**Crystals with the fluorite structure and their density and lattice parameter a**

The table lists the density and lattice parameter a of 8 crystals with the fluorite structure. All values were calculated with PBE in VASP 6.6.1.

```
crystal  density (g/cm³)  a (Å)
CsCu2                3.3  8.031
MgI2                 4.3  7.524
SnP2                 4.5  6.453
CaSn2                4.7  7.301
ReBr2                9.2  6.305
MoBi2               10.6  6.856
IrRu2               12.9  5.873
CuOs2               16.2  5.671
```

There is an inverse trend between the density and the lattice parameter a. Crystals with a higher density mostly show a smaller lattice parameter a. CaSn2 and SnP2 break the pattern. The density is 4.7 g/cm³ for CaSn2 and 4.5 g/cm³ for SnP2. The lattice parameter a is 7.301 Å for CaSn2 and 6.453 Å for SnP2, so that of CaSn2 is larger.